# The densities of states near the Fermi level of crystals that contain silicon

Using GPAW 26.7.0 with MS2, the densities of states near the Fermi level were computed for 9 crystals that contain silicon. The table below summarises the results. These calculations were based on structures that had earlier been relaxed with rev-vdW-DF2. The mean atomic mass was determined from the chemical formula and not from the calculations.

| crystal | mean atomic mass (u) | DOS within 0.2 eV of the Fermi level (states/eV per atom) |
|---|---|---|
| SiPb2C (P-6m2) | 113.62 | 0.65 |
| Cd2Si2P3I3 (Cm) | 75.46 | 0.16 |
| SiSn2C (P-6m2) | 69.38 | 0.59 |
| Si2SnPbC2 (P3m1) | 67.68 | 0.28 |
| TaSi2C3 (P3m1) | 45.53 | 0.32 |
| ZrSi3C4 (Pmm2) | 27.94 | 0.13 |
| Si2GeC3 (P3m1) | 27.47 | 0.23 |
| SiC (rock salt) | 20.05 | 0.12 |
| SiC (Pmm2) | 20.05 | 0.16 |

The table showed a tendency for the density of states near the Fermi level to be higher in crystals where the mean atomic mass was higher. This tendency did not hold for Cd2Si2P3I3 and TaSi2C3. Although Cd2Si2P3I3 had the higher mean atomic mass (75.46 u against 45.53 u), its density of states near the Fermi level of 0.16 states/eV per atom was lower than the 0.32 states/eV per atom of TaSi2C3. The density of states near the Fermi level ranged from 0.12 states/eV per atom for SiC (rock salt) to 0.65 states/eV per atom for SiPb2C.